Calculated minimum direct gaps for crystals of three elements

Calculated minimum direct gaps are given for 15 crystals of three elements. The calculations were done with HSE06 in VASP. The crystal structures were relaxed beforehand with PBEsol. This is a different method. The mean atomic mass is fixed by the formula. It is not obtained from the calculations.

```
crystal                mean atomic mass (u)  minimum direct gap (eV)
TiSi5N8 (Pm)                          21.45                     3.66
Si4Ge5Sn (I-4m2)                      59.42                     0.85
Li2ZrO3 (C2/c)                        25.52                     5.58
In2IBr (Amm2)                        109.11                     1.39
La4Ti3O12 (R-3)                       46.91                     4.47
Al4RuOs (C2/m)                        66.54                     1.17
Li3TaO4 (I4/mmm)                      33.22                     3.14
HgCdTe2 (P-4m2)                      142.05                     0.69
SnSiO4 (C222_1)                       35.13                     4.81
TiSiO4 (Pmmm)                         23.32                     2.91
ScAl2N3 (I-4m2)                       23.49                     3.69
LiAlSn (half-Heusler)                 50.88                     1.80
SiSn3O8 (R-3)                         42.68                     3.04
ZnHgSe2 (P3m1)                       105.98                     0.83
Hf2SN2 (Immm)                         83.41                     3.18
```

A tendency is seen between mean atomic mass and minimum direct gap. Where the mean atomic mass is higher, the minimum direct gap is mostly smaller. Against this tendency, the minimum direct gap of La4Ti3O12 (4.47 eV) is larger than that of TiSiO4 (2.91 eV), although La4Ti3O12 has a higher mean atomic mass (46.91 u against 23.32 u).